**Results for point defects in crystals that contain niobium: defect formation energy, outward shift of the neighbours and maximum shift of a host atom**

For 14 point defects in crystals that contain niobium, we calculated the defect formation energy, outward shift of the neighbours and maximum shift of a host atom with PBE, using VASP 6.6.1. The results are collected in the table.

| crystal | crystal structure | defect | defect formation energy (eV) | mean outward shift of neighbours (Å) | max. shift of a host atom (Å) |
|---|---|---|---|---|---|
| K3TaNb2O9 | P4mm | Nb vacancy (site 1 of 2), cell of 29 atoms | 16.806 | 0.133 | 0.286 |
| Hf3NbO8 | Pmm2 | O vacancy (site 6 of 6), cell of 23 atoms | 6.011 | -0.089 | 0.108 |
| Ta3NbO10 | Pm | O vacancy (site 3 of 10), cell of 27 atoms | 5.579 | 0.012 | 0.184 |
| TaNbP2 | Imm2 | Nb-on-P antisite (next to 2 Nb and 4 Ta), cell of 36 atoms | 4.982 | 0.124 | 0.241 |
| Nb2VN3 | P-6m2 | V vacancy, cell of 23 atoms | 4.024 | 0.113 | 0.115 |
| Li2TaNbO6 | Amm2 | Nb-on-Li antisite, cell of 30 atoms | 3.462 | -0.068 | 0.278 |
| NbN | Amm2 | Nb vacancy, −0.75% biaxial strain in the (11-20) plane, cell of 31 atoms | 3.235 | 0.110 | 0.147 |
| Nb2WCN2 | P3m1 | C vacancy, cell of 23 atoms | 3.113 | 0.009 | 0.032 |
| NbWMoSi6 | I4mm | Si vacancy (next to 4 Mo, 5 Si and 1 W), cell of 35 atoms | 2.965 | -0.020 | 0.140 |
| TiTaNbAl9 | Fmm2 | Al vacancy (next to 8 Al, 1 Nb, 2 Ta and 1 Ti), cell of 35 atoms | 2.216 | -0.027 | 0.063 |
| TaNbAl6 | C2/m | Ta-on-Al antisite (next to 8 Al, 3 Nb and 1 Ta), cell of 24 atoms | 1.770 | -0.003 | 0.049 |
| Nb4C3N | Fmm2 | C vacancy (site 1 of 2), cell of 23 atoms | 0.917 | 0.052 | 0.055 |
| TaNbC | P3m1 | Nb-on-Ta antisite, cell of 27 atoms | 0.145 | 0.007 | 0.007 |
| Ta2NbN3 | P-6m2 | Nb-on-Ta antisite, cell of 24 atoms | -0.060 | 0.009 | 0.010 |

- On the whole, the defect formation energy rises with the maximum shift of a host atom: where the maximum shift of a host atom is larger, the defect formation energy is mostly higher too.
- The Nb-on-Li antisite in Li2TaNbO6 and the O vacancy in Hf3NbO8 go against this tendency. The maximum shift of a host atom is 0.278 Å for the Nb-on-Li antisite in Li2TaNbO6 and 0.108 Å for the O vacancy in Hf3NbO8, so it is larger for the Nb-on-Li antisite in Li2TaNbO6, but the defect formation energy of the Nb-on-Li antisite in Li2TaNbO6 is lower: 3.462 eV compared with 6.011 eV.
- Likewise, the Nb vacancy in NbN has a larger maximum shift of a host atom than the V vacancy in Nb2VN3 (0.147 Å and 0.115 Å), although the defect formation energy of the Nb vacancy in NbN, 3.235 eV, is lower than the 4.024 eV found for the V vacancy in Nb2VN3.

The defect energies are for neutral defects, with atoms exchanged with the pure elements.